For 9 crystals of two elements, density of states near the Fermi level and Fermi velocity were calculated with M06-SX, using VASP. The results are tabulated below. Geometry came from a prior r2SCAN relaxation.

```
crystal             DOS within 0.2 eV of the Fermi level (states/eV per atom)  mean Fermi velocity (×10⁵ m/s)
InCu3 (Cu3Au type)                                                        0.2                           15.94
InAu3 (Cu3Au type)                                                        0.2                           16.00
PtS (rock salt)                                                           0.3                           14.65
GaSe (rock salt)                                                          0.4                           11.12
InPd3 (Cu3Au type)                                                        0.3                            8.46
GaSe (P6_3/mmc)                                                           0.3                            9.13
PtS (wurtzite)                                                            0.5                            7.03
PtS (zinc blende)                                                         0.6                            8.75
GaSe (zinc blende)                                                        0.6                            6.25
```

InAu3 has the highest Fermi velocity, 16.00 ×10⁵ m/s. GaSe (zinc blende) has the lowest, 6.25 ×10⁵ m/s. A higher Fermi velocity generally goes with a lower density of states near the Fermi level, though not in every case. The tendency does not hold for GaSe (rock salt) and InPd3. Despite a higher Fermi velocity (11.12 ×10⁵ m/s against 8.46 ×10⁵ m/s), GaSe (rock salt) has a higher density of states near the Fermi level, 0.4 states/eV per atom against 0.3 states/eV per atom. Averaged over the 3 crystals that contain indium, Fermi velocity is 13.47 ×10⁵ m/s. Over the remaining crystals it is 9.49 ×10⁵ m/s.